Table of effective hole mass, formation energy and effective electron mass for crystals that contain oxygen

The table covers 8 crystals that contain oxygen. Their effective hole mass, formation energy and effective electron mass were not measured but calculated, using PBEsol as implemented in Quantum ESPRESSO 7.5. Unlike the other columns, the mean atomic mass came directly from the formula of each crystal.

| crystal | structure | hole mass (mₑ) | formation energy (eV/atom) | mean atomic mass (u) | electron mass (mₑ) |
|---|---|---|---|---|---|
| Na2NbBiO6 | R-3 | 3.91 | -1.821 | 44.4 | 0.5 |
| NbCuO3 | R-3c | 2.05 | -1.951 | 40.9 | 0.5 |
| HfAg2MoO6 | R-3 | 1.68 | -1.836 | 58.6 | 0.5 |
| BeO | P4_2/mnm | 1.21 | -2.816 | 12.5 | 0.6 |
| HfCdAs2O8 | I-4m2 | 1.03 | -1.799 | 47.4 | 0.4 |
| Mg4SiGeO8 | P3m1 | 3.57 | -2.600 | 23.3 | 0.4 |
| MgZnO2 | Pm | 0.91 | -2.059 | 30.4 | 0.3 |
| Mg5Zn2O7 | R-3m | 1.10 | -2.380 | 26.0 | 0.3 |

A higher mean atomic mass tended to go with a higher formation energy in this table. Not every pair followed it. HfAg2MoO6 had a higher mean atomic mass than Na2NbBiO6 (58.6 u against 44.4 u), but a formation energy of -1.836 eV/atom, which was lower than the -1.821 eV/atom of Na2NbBiO6.